Calculations with r2SCAN in VASP 6.6.1 gave the net spin moment per atom and band gap on the k-point mesh of 13 crystals of space group P-1, which are listed in the table. All crystal structures came from an earlier relaxation with PBE+U. Gaps under 0.1 eV are given as zero. The mean atomic mass in the table was not a result of the calculations but followed from the formula.

| crystal | mean atomic mass (u) | net moment per atom (μB) | gap on the k-point mesh (eV) |
|---|---|---|---|
| NaFe2Ge3O9 | 33 | 0.05 | 0.0 |
| Rb2Fe3Ge5O14 | 39 | 0.17 | 0.0 |
| LiV8GaO16 | 28 | 0.00 | 0.2 |
| V2HgP4O14 | 31 | 0.19 | 0.6 |
| NaCrAsO4 | 31 | 0.57 | 0.7 |
| Fe2B2O5 | 24 | 0.45 | 0.7 |
| KCoSi3O8 | 24 | 0.00 | 0.8 |
| KNa3MnO4 | 25 | 0.33 | 1.0 |
| Cs3MnF6 | 57 | 0.40 | 1.0 |
| K3MnSi2O7 | 26 | 0.31 | 1.0 |
| Fe4SiO8 | 29 | 0.00 | 1.4 |
| K2Fe2As2O9 | 32 | 0.00 | 2.4 |
| KMnPO4 | 27 | 0.00 | 3.1 |

Across these crystals, the net spin moment per atom and the band gap on the k-point mesh varied without any clear relation to each other.